## Table of density of states near the Fermi level and mean nearest-neighbour distance for crystals of space group P6/mmm

Listed here are density of states near the Fermi level and mean nearest-neighbour distance for 16 crystals of space group P6/mmm. They were obtained from calculations with VASP at the r2SCAN level.

```json
[
  {"crystal": "Ag2Hg", "DOS within 0.2 eV of the Fermi level (states/eV per atom)": 0.3, "mean nearest-neighbour distance (Å)": 2.803},
  {"crystal": "LaGa3Pd2", "DOS within 0.2 eV of the Fermi level (states/eV per atom)": 0.4, "mean nearest-neighbour distance (Å)": 2.742},
  {"crystal": "ThSi2", "DOS within 0.2 eV of the Fermi level (states/eV per atom)": 0.5, "mean nearest-neighbour distance (Å)": 2.637},
  {"crystal": "Hf4Al3", "DOS within 0.2 eV of the Fermi level (states/eV per atom)": 0.4, "mean nearest-neighbour distance (Å)": 2.761},
  {"crystal": "LaSi2", "DOS within 0.2 eV of the Fermi level (states/eV per atom)": 0.7, "mean nearest-neighbour distance (Å)": 2.668},
  {"crystal": "ThCu2H2", "DOS within 0.2 eV of the Fermi level (states/eV per atom)": 0.5, "mean nearest-neighbour distance (Å)": 2.070},
  {"crystal": "ThCu2", "DOS within 0.2 eV of the Fermi level (states/eV per atom)": 0.7, "mean nearest-neighbour distance (Å)": 2.702},
  {"crystal": "GaSb", "DOS within 0.2 eV of the Fermi level (states/eV per atom)": 0.4, "mean nearest-neighbour distance (Å)": 2.887},
  {"crystal": "SrSi2", "DOS within 0.2 eV of the Fermi level (states/eV per atom)": 0.5, "mean nearest-neighbour distance (Å)": 2.684},
  {"crystal": "LaPt3B", "DOS within 0.2 eV of the Fermi level (states/eV per atom)": 0.4, "mean nearest-neighbour distance (Å)": 2.426},
  {"crystal": "NaAlAg3", "DOS within 0.2 eV of the Fermi level (states/eV per atom)": 0.2, "mean nearest-neighbour distance (Å)": 2.770},
  {"crystal": "BaPt5", "DOS within 0.2 eV of the Fermi level (states/eV per atom)": 0.6, "mean nearest-neighbour distance (Å)": 2.781},
  {"crystal": "Zr", "DOS within 0.2 eV of the Fermi level (states/eV per atom)": 0.9, "mean nearest-neighbour distance (Å)": 2.992},
  {"crystal": "PtPb", "DOS within 0.2 eV of the Fermi level (states/eV per atom)": 0.7, "mean nearest-neighbour distance (Å)": 2.898},
  {"crystal": "In", "DOS within 0.2 eV of the Fermi level (states/eV per atom)": 0.5, "mean nearest-neighbour distance (Å)": 3.047},
  {"crystal": "TaC2", "DOS within 0.2 eV of the Fermi level (states/eV per atom)": 0.4, "mean nearest-neighbour distance (Å)": 2.052}
]
```

In this table the mean nearest-neighbour distance is largest for In and smallest for TaC2, with values of 3.047 Å and 2.052 Å. No clear relation between the density of states near the Fermi level and the mean nearest-neighbour distance is apparent in this table.